The table lists defect formation energy and maximum shift of a host atom for 8 point defects in crystals that contain zirconium, all calculated with rVV10 in the unnamed plane-wave code.

```
crystal      crystal structure                                               defect  defect formation energy (eV)  max. shift of a host atom (Å)
Zr3WSe6S2                 P3m1           Se vacancy (site 6 of 6), cell of 35 atoms                         2.535                           1.53
ZrI2Cl2                   P2/c                          I vacancy, cell of 29 atoms                         2.552                           0.68
ZrMoSe4                  P-6m2                     O interstitial, cell of 25 atoms                        -2.644                           0.67
Zr3Te2Se4                 P3m1                     F interstitial, cell of 37 atoms                        -2.387                           0.47
ZrSnS4                    P2/m  S vacancy (next to 2 Sn and 1 Zr), cell of 23 atoms                         1.119                           0.46
Zr3TiSe3S5                P3m1            S vacancy (site 2 of 5), cell of 35 atoms                         3.539                           0.34
ZrHf3S8                  P-3m1                     H interstitial, cell of 37 atoms                         0.833                           0.13
Zr2Hf3Se7S3               P3m1     Se-on-S antisite (site 3 of 3), cell of 45 atoms                         0.620                           0.05
```

For this set, maximum shift of a host atom shows no obvious dependence on defect formation energy. Although the Se vacancy in Zr3WSe6S2 and the I vacancy in ZrI2Cl2 hardly differ in defect formation energy (2.535 eV versus 2.552 eV), their maximum shift of a host atom values, 1.53 Å and 0.68 Å, are clearly different. The Se vacancy in Zr3WSe6S2 has the largest maximum shift of a host atom of the set, 1.53 Å, while the smallest maximum shift of a host atom is that of the Se-on-S antisite in Zr2Hf3Se7S3, 0.05 Å. The defects are neutral, and their energies are for atoms exchanged with the pure elements.